### Formation energy, bulk modulus and maximum zone-centre phonon frequency without LO shift for a set of crystals that contain phosphorus

This table summarizes formation energy, bulk modulus and maximum zone-centre phonon frequency without LO shift of 9 crystals that contain phosphorus, as computed at the PBEsol level with VASP.

```
crystal    structure  formation energy (eV/atom)  bulk modulus (GPa)  max. phonon at Γ, no LO shift (cm⁻¹)
BaIr2P2       I4/mmm                       −0.90              110.46                                   429
RuP2            Pnnm                       −0.70              208.39                                   510
B4PN3             Pm                       −0.68              287.62                                  1077
RbMg4As2P     P4/mmm                       −0.63               29.25                                   319
Cd2PI           P3m1                       −0.25               28.27                                   300
In4As3P           Pm                       −0.19               57.93                                   302
In4SbAs2P        R3m                       −0.14               53.34                                   301
In4BiP3        I-42m                       −0.09               56.04                                   312
In3Sb2P         P3m1                       −0.07               48.07                                   291
```

The data show a tendency for formation energy to be lower where maximum zone-centre phonon frequency without LO shift is higher. For In4BiP3 and Cd2PI, the trend is reversed: 312 cm⁻¹ against 300 cm⁻¹ in maximum zone-centre phonon frequency without LO shift, but −0.09 eV/atom against −0.25 eV/atom in formation energy, so the formation energy of In4BiP3 is higher. The highest formation energy in the table belongs to In3Sb2P (−0.07 eV/atom), the lowest to BaIr2P2 (−0.90 eV/atom).